Calculated volume per atom, formation energy and band gap on the k-point mesh of crystals that contain cobalt

We calculated the volume per atom, formation energy and band gap on the k-point mesh of 11 crystals that contain cobalt. The method was PBE+U, and the program was VASP 6.6.1. A gap below 0.1 eV counts as zero. Unlike the other columns, the mean atomic mass follows directly from the formula.

```
crystal	structure	volume per atom (Å³)	formation energy (eV/atom)	gap on the k-point mesh (eV)	mean atomic mass (u)
K4Na2Co2O5	P4_2/mnm	19.3	-1.372	1.29	31
Cr4Co3O6F6	I-43m	14.4	-1.919	1.62	31
Na2InCoF7	Ima2	14.2	-2.794	2.46	32
Cr4CdCoO8	F-43m	11.5	-2.125	2.40	36
Ca2TaCoO6	P2_1/m	11.9	-2.927	1.48	42
KCo4BiO7	Cmc2_1	13.8	-1.457	0.00	46
EuCo6Si6	Immm	12.6	-0.437	0.00	52
Cs3Cd2CoF9	Amm2	18.0	-2.678	2.63	57
CsCoPtF5	Imma	17.4	-2.188	0.88	60
CrCoBi2O6	P-1	12.5	-1.688	0.89	62
NdEuCo17	R3m	13.0	-0.001	0.00	68
```

Group the crystals that contain fluorine. There are 4 of them, with a mean band gap on the k-point mesh of 1.90 eV. The others average 0.87 eV. In most cases, a crystal with a higher formation energy has a smaller band gap on the k-point mesh. This is a tendency, not a law. CsCoPtF5 and K4Na2Co2O5 are a counterexample. With -1.372 eV/atom against -2.188 eV/atom, K4Na2Co2O5 has the higher formation energy. But its band gap on the k-point mesh is larger: 1.29 eV, against 0.88 eV for CsCoPtF5. A further case does not fit either. For Cr4CdCoO8 the formation energy is -2.125 eV/atom, and for Ca2TaCoO6 it is -2.927 eV/atom. The formation energy of Cr4CdCoO8 is therefore higher. Its band gap on the k-point mesh, however, is larger: 2.40 eV for Cr4CdCoO8 and 1.48 eV for Ca2TaCoO6. These calculations do not show whether all of these crystals can be made. Some of them exist only on paper.